For 6 crystals with the wurtzite structure, the density and lattice parameter a given here come from BLYP calculations run in VASP 6.6.1.

```
crystal  density (g/cm³)  a (Å)
BP                  2.86   3.23
InP                 4.32   4.29
AlN                 3.14   3.14
AlSb                3.89   4.46
GaP                 3.80   3.95
AlP                 2.23   3.93
```

Crystals with a higher density mostly have a larger lattice parameter a as well, though not without exception. Compare AlN with AlP: the density is 3.14 g/cm³ against 2.23 g/cm³, while the lattice parameter a is 3.14 Å against 3.93 Å, so the lattice parameter a of AlN is smaller despite its higher density.

Going down the group in BP 2.86 g/cm³, AlP 2.23 g/cm³, GaP 3.80 g/cm³, InP 4.32 g/cm³, the density changes direction along the way. InP has the highest density in the table (4.32 g/cm³), and AlP has the lowest density (2.23 g/cm³).